Mean nearest-neighbour distance, density of states near the Fermi level and surface energy calculated for films with (110) faces

The table below gives the mean nearest-neighbour distance, density of states near the Fermi level and surface energy of 12 films with (110) faces. All values were obtained from PBEsol calculations carried out in the unnamed code.

```
crystal       crystal structure    film  mean nearest-neighbour distance (Å)  DOS within 0.2 eV of the Fermi level (states/eV per atom)  surface energy (J/m²)
BaSrCa8(110)               P4/m  18.6 Å                                3.841                                                      1.369                  0.574
LaBi2(110)                 Cmce   9.2 Å                                3.187                                                      0.814                  0.829
IrRuSi2(110)             P4/mmm  19.0 Å                                2.478                                                      0.435                  0.838
YPt2Ge2(110)             P4/nmm   8.4 Å                                2.566                                                      0.421                  1.202
Zr2Cu(110)                 C2/m   6.0 Å                                2.615                                                      1.028                  1.855
TiSiGe(110)                F222   4.2 Å                                2.495                                                      0.509                  1.942
Pd(110)                     fcc  21.9 Å                                2.712                                                      2.151                  2.109
Al2NiRu(110)             P4/mmm   8.4 Å                                2.478                                                      0.544                  2.198
NbNiSi(110)        half-Heusler   4.0 Å                                2.351                                                      1.249                  2.237
VAlCo2(110)             Heusler   8.0 Å                                2.357                                                      0.848                  2.401
MnCo2Si(110)            Heusler   7.9 Å                                2.349                                                      0.697                  2.495
NdB6(110)                 Pm-3m   8.7 Å                                1.844                                                      0.927                  3.071
```

The highest surface energy in the table is that of NdB6(110) (3.071 J/m²), and the lowest is that of BaSrCa8(110) (0.574 J/m²). A higher surface energy is, on the whole, accompanied by a smaller mean nearest-neighbour distance. This tendency is not without exceptions. Pd(110) has a higher surface energy than IrRuSi2(110) (2.109 J/m² against 0.838 J/m²), yet its mean nearest-neighbour distance is larger (2.712 Å against 2.478 Å).